Maximum gap near the Fermi level and maximum shift of a host atom of point defects in crystals that contain hafnium

Below are the maximum gap near the Fermi level and maximum shift of a host atom of 10 point defects in crystals that contain hafnium. They come from PBE+D3(BJ) calculations in VASP.

| crystal | crystal structure | defect | max. gap near the Fermi level (eV) | max. shift of a host atom (Å) |
|---|---|---|---|---|
| ZrHfS4 | P-3m1 | O interstitial, +1.5% biaxial strain in the (0001) plane, cell of 25 atoms | 0.8 | 0.93 |
| HfSe2 | CdI2 type | Se vacancy, +1.5% biaxial strain in the (0001) plane, cell of 26 atoms | 0.8 | 0.34 |
| ZrHf2Se3S3 | P3m1 | Hf-on-Zr antisite, cell of 36 atoms | 0.5 | 0.03 |
| HfSn3SeS7 | P3m1 | Se-on-S antisite (site 4 of 7), cell of 36 atoms | 0.6 | 0.04 |
| HfSeS | P3m1 | H interstitial, cell of 28 atoms | 0.5 | 0.12 |
| HfPtS4 | C2/m | Pt vacancy, cell of 35 atoms | 0.7 | 0.35 |
| HfS2 | CdI2 type | H interstitial, cell of 28 atoms | 0.9 | 0.12 |
| ZrHf3Se2S6 | Cm | Se-on-S antisite (site 4 of 6), cell of 24 atoms | 0.4 | 0.04 |
| HfNCl | Pmmn | Cl-on-N antisite, cell of 24 atoms | 1.8 | 0.41 |
| HfSnSe2S2 | P3m1 | Se-on-S antisite (next to 3 Sn), cell of 24 atoms | 0.6 | 0.03 |

The Cl-on-N antisite in HfNCl has the largest maximum gap near the Fermi level, 1.8 eV. The Se-on-S antisite in ZrHf3Se2S6 has the smallest maximum gap near the Fermi level, 0.4 eV. Maximum shift of a host atom and maximum gap near the Fermi level mostly rise together. A larger maximum shift of a host atom usually comes with a larger maximum gap near the Fermi level. An exception is the Pt vacancy in HfPtS4. Its maximum shift of a host atom of 0.35 Å is larger than the 0.12 Å of the H interstitial in HfS2. Its maximum gap near the Fermi level of 0.7 eV is smaller than the 0.9 eV of the H interstitial in HfS2. Likewise, the H interstitial in HfSeS has a larger maximum shift of a host atom than the Se-on-S antisite in HfSn3SeS7 (0.12 Å vs. 0.04 Å) but a smaller maximum gap near the Fermi level (0.5 eV vs. 0.6 eV). The mean maximum gap near the Fermi level is 0.6 eV among the 6 crystals that contain selenium and 1.1 eV among the remaining ones.